# Table of densities of states near the Fermi level for crystals of two elements

The table lists 8 crystals of two elements together with their densities of states near the Fermi level, as calculated with optB88-vdW in SIESTA 5.4.2. Before these calculations, we relaxed all structures with PBEsol. The mean atomic mass needs no calculation, since the formula fixes it.

| crystal | mean atomic mass (u) | DOS within 0.2 eV of the Fermi level (states/eV per atom) |
|---|---|---|
| NbAl3 (I4/mmm) | 43.46 | 0.127 |
| TiSi (rock salt) | 37.98 | 0.283 |
| AlPd (CsCl type) | 66.70 | 0.303 |
| BaSi (Cmcm) | 82.71 | 0.315 |
| NbW7 (P2/m) | 172.47 | 0.434 |
| W3Mo2 (R-3m) | 148.68 | 0.518 |
| ReMo4 (C2/m) | 114.00 | 0.838 |
| V2O3 (R-3c) | 29.98 | 0.874 |

V2O3 comes out on top for density of states near the Fermi level with 0.874 states/eV per atom, while NbAl3 sits at the bottom with 0.127 states/eV per atom. Put side by side, the density of states near the Fermi level and mean atomic mass values show no clear pattern.